# Computed change in volume per atom, density of states near the Fermi level and distance to the site's neighbours for point defects in crystals that contain nitrogen

The table lists change in volume per atom, density of states near the Fermi level and distance to the site's neighbours for 10 point defects in crystals that contain nitrogen, all computed with r2SCAN in the unnamed plane-wave code.

\begin{tabular}{lrrrrr}
\hline
crystal & crystal structure & defect & change in volume (\%) & DOS within 0.4 eV of the Fermi level (states/eV per atom) & mean distance to neighbours (Å) \\
\hline
Hf2Ti3CN4 & R-3m & W-doped, cell of 40 atoms & 0.15 & 0.36 & 2.1799 \\
Ta3Mo3N4 & P4mm & 5\% O & 0.06 & 0.30 & 2.2507 \\
ZrTi2N3 & I4/mmm & Mo-doped, cell of 30 atoms & 0.27 & 0.38 & 2.2510 \\
Zr4Hf3N7 & C2/m & C-doped, cell of 28 atoms & 0.65 & 0.30 & 2.2591 \\
Hf2InN & P6\_3/mmc & Nb-doped, cell of 32 atoms & -0.57 & 0.34 & 2.2592 \\
TaN & WC type & S-doped, cell of 36 atoms & 2.38 & 0.07 & 2.3387 \\
TaNb3PN3 & Pm & O-doped, cell of 32 atoms & 0.19 & 0.14 & 2.3568 \\
TiNb2N3 & Cmcm & Bi-doped, cell of 24 atoms & 4.98 & 0.33 & 2.4034 \\
W2MoN3 & P3m1 & Sb-doped, cell of 48 atoms & 1.80 & 0.55 & 2.4240 \\
Zr2TaNb5N5 & Pmm2 & Sb-doped, cell of 26 atoms & 2.75 & 0.46 & 2.4651 \\
\hline
\end{tabular}

Crystals with a larger change in volume per atom mostly have a larger distance to the site's neighbours too. Compare W-doped Hf2Ti3CN4 and Nb-doped Hf2InN: the change in volume per atom of W-doped Hf2Ti3CN4 is larger (0.15 % against −0.57 %), while its distance to the site's neighbours is smaller (2.1799 Å against 2.2592 Å).